**Calculated band gaps for crystals of three elements**

The table lists the band gaps of 8 crystals of three elements, calculated with PBEsol in FLEUR. The mean atomic mass in the table is not a calculated result but follows directly from the formula.

```
crystal          structure  band gap (eV)  mean atomic mass (u)
Ti3Cu2Mo            P4/mmm            0.0                 61.11
Zr6ZnPt               Pm-3            0.0                100.98
KCdSb               P4/nmm            0.0                 91.09
Fe3NiB4               Imm2            0.0                 33.68
Y2In3N5               R-3m            1.2                 59.23
HfSnO3    cubic perovskite            1.7                 69.04
NaLiO                 Pnma            3.6                 15.31
SrICl         half-Heusler            4.1                 83.32
```

The band gap does not follow the mean atomic mass in any clear way for these crystals.